# Calculated gap between filled and empty levels, defect formation energy, outward shift of the neighbours and maximum shift of a host atom for point defects in crystals that contain oxygen

For 10 point defects in crystals that contain oxygen, we calculated the gap between filled and empty levels, defect formation energy, outward shift of the neighbours and maximum shift of a host atom with PBE, using the unnamed plane-wave code. The results are collected in the following table.

| crystal | crystal structure | defect | gap between filled and empty levels (eV) | defect formation energy (eV) | mean outward shift of neighbours (Å) | max. shift of a host atom (Å) |
|---|---|---|---|---|---|---|
| Si2GeO6 | C2 | O vacancy (site 3 of 3), cell of 53 atoms | 4.213 | 5.10 | -0.32 | 0.553 |
| WMoO6 | P4mm | O vacancy (next to 1 W), cell of 31 atoms | 0.000 | 3.13 | 0.52 | 0.521 |
| Zn5Cd2O7 | R3m | O vacancy (site 6 of 7), cell of 41 atoms | 0.502 | 3.20 | -0.14 | 0.441 |
| SiO2 | P6_322 | O vacancy (site 2 of 2), cell of 35 atoms | 5.317 | 1.06 | -0.36 | 0.357 |
| Si2N2O | Cmc2_1 | O vacancy, cell of 39 atoms | 4.429 | 5.45 | -0.24 | 0.250 |
| YNiO3 | Pnma | Y vacancy, cell of 39 atoms | 0.000 | 10.50 | 0.13 | 0.213 |
| SnO2 | P4_2/mnm | O vacancy, cell of 23 atoms | 0.927 | 3.83 | -0.04 | 0.074 |
| MgGa2O4 | Imma | Ga-on-Mg antisite, cell of 28 atoms | 0.000 | 3.35 | -0.05 | 0.060 |
| MgZnO2 | P3m1 | Zn-on-Mg antisite, cell of 36 atoms | 1.648 | 2.40 | 0.02 | 0.026 |
| TiO2 | Fd-3m | Ti vacancy, cell of 23 atoms | 0.000 | 8.15 | 0.00 | 0.025 |

- Crystals with a larger outward shift of the neighbours mostly have a smaller gap between filled and empty levels.
- This does not hold for the Zn-on-Mg antisite in MgZnO2 and the Ga-on-Mg antisite in MgGa2O4. The outward shift of the neighbours of the Zn-on-Mg antisite in MgZnO2 is larger (0.02 Å against -0.05 Å), but its gap between filled and empty levels of 1.648 eV is larger than the 0.000 eV of the Ga-on-Mg antisite in MgGa2O4.
- The 3 crystals that contain silicon have a mean outward shift of the neighbours of -0.31 Å, while the others average 0.06 Å.
- Of all crystals here, the O vacancy in SiO2 comes out with the smallest outward shift of the neighbours, -0.36 Å. At the other end is the O vacancy in WMoO6, with 0.52 Å.

The defect energies are for neutral defects, with atoms exchanged with the pure elements.